We calculated the elastic constant C33, elastic constant C44 and longitudinal speed of sound of 15 crystals that contain cobalt. The method was PET-OMat-S. The calculations ran in UPET 0.3.1.

```
crystal      structure  C33 (GPa)  C44 (GPa)  longitudinal speed of sound (km/s)
Al5Co3Rh2        P-6m2      147.6         16                                 5.0
MnFe2Co7          P3m1      175.7         71                                 4.6
Co2CuAuSn2       P-3m1      201.8         11                                 3.9
CoPtSi4         P4/mmm      203.6         46                                 5.5
Co3Cu2Pt2       I4/mmm      224.0        109                                 4.8
Co2CuAg           P3m1      225.9         38                                 4.8
TiAlCoIr          P4mm      232.1         99                                 5.4
Al2CoCu2           R3m      234.6         57                                 5.5
CoNi2Pt3        P4/mmm      253.2        110                                 4.5
HfTiCoSi2        I-4m2      260.8         48                                 5.5
TiTaCo3Ru3        P4mm      304.0        136                                 5.6
Al2Co5Cu          P3m1      311.7         77                                 6.0
Mn2Fe9Co         P-6m2      375.4        109                                 6.1
CoRh              P3m1      387.1         92                                 5.8
TiCo6Si3Ge3      P-6m2      454.8        103                                 6.8
```

No crystal in the table has a longitudinal speed of sound above that of TiCo6Si3Ge3, which is 6.8 km/s. No crystal has one below that of Co2CuAuSn2, which is 3.9 km/s. Crystals with a higher elastic constant C33 mostly have a higher longitudinal speed of sound as well. Not every pair follows the trend. For CoNi2Pt3, the elastic constant C33 is 253.2 GPa and the longitudinal speed of sound is 4.5 km/s. For CoPtSi4, they are 203.6 GPa and 5.5 km/s. So CoNi2Pt3 has the higher elastic constant C33 but the lower longitudinal speed of sound. Compare Co2CuAuSn2 with CoPtSi4. The elastic constant C33 is almost equal, 201.8 GPa against 203.6 GPa. The longitudinal speed of sound is not, 3.9 km/s against 5.5 km/s. Averaged over the 3 crystals that contain silicon, the longitudinal speed of sound is 5.9 km/s. Averaged over the others, it is 5.2 km/s.

These calculations do not settle whether each crystal can be made. Several may exist only on paper.